### Computed band gaps across crystals that contain magnesium

This table holds calculated band gaps for 8 crystals that contain magnesium. The method was HSE06, and the program was the unnamed code. Structures come from an earlier relaxation with PBE. The mean atomic mass was not computed in these runs. It is set by the composition.

```
crystal     structure  mean atomic mass (u)  band gap (eV)
MgO         rock salt                  20.2            6.2
MgSeO4           Cmcm                  27.9            5.0
MgGeO3            R-3                  29.0            5.4
MgZnO2          P-6m2                  30.4            2.9
Mg6ZnS7          R-3m                  31.1            2.9
YMgScO4          Aem2                  31.7            5.3
Mg4Sb2O9        P-3c1                  32.3            4.4
Mg3CdGe4O8         Pm                  37.7            2.4
```

In most cases, where the band gap is larger, the mean atomic mass is lower. Compare YMgScO4 and MgZnO2. YMgScO4 has the larger band gap, 5.3 eV against 2.9 eV. Its mean atomic mass, 31.7 u, is still higher than the 30.4 u of MgZnO2.